For 7 crystals of space group I4/mmm that contain vanadium, the table reports lattice parameter a and density of states near the Fermi level. All entries come from LDA calculations run in GPAW.

| crystal | a (Å) | DOS within 0.2 eV of the Fermi level (states/eV per atom) |
|---|---|---|
| Ta2V | 3.1385 | 1.5 |
| VAl3 | 3.7079 | 0.3 |
| VW2 | 3.0643 | 0.4 |
| VMo2 | 3.0470 | 0.5 |
| VSi2 | 3.0968 | 0.4 |
| Nb2V | 3.1329 | 1.5 |
| Ta2VC3 | 3.0620 | 0.4 |

Here, density of states near the Fermi level and lattice parameter a show no consistent connection. Values of lattice parameter a range from 3.0470 Å for VMo2 up to 3.7079 Å for VAl3.